Table of minimum optical phonon frequency and elastic constant C33 for crystals that contain nitrogen

We calculate the minimum optical phonon frequency and elastic constant C33 of 9 crystals that contain nitrogen with PBEsol in Quantum ESPRESSO 7.5, and the table below gives the results.

```
crystal	structure	min. optical phonon at Γ (cm⁻¹)	C33 (GPa)
HfGeN2	P4/mmm	-138.41	390.97
TlNO3	R3m	77.20	13.72
AlBSbN	R3m	80.92	258.73
Ca3BN3	P4/mmm	106.96	156.09
Al6P5N	P31m	109.34	196.80
CaTaNO2	P4mm	119.55	102.24
ZrTi2TaN4	P4mm	126.13	603.55
HfGeN2O	I4mm	144.70	301.91
YAl2GaN4	P-42m	168.85	221.72
```

The minimum optical phonon frequency ranges from -138.41 cm⁻¹ for HfGeN2 to 168.85 cm⁻¹ for YAl2GaN4. The minimum optical phonon frequency does not follow the elastic constant C33 in any clear way in this set. Where the phonon table shows a negative frequency, we read it as an imaginary one. It indicates that the structure, in this form, is not stable.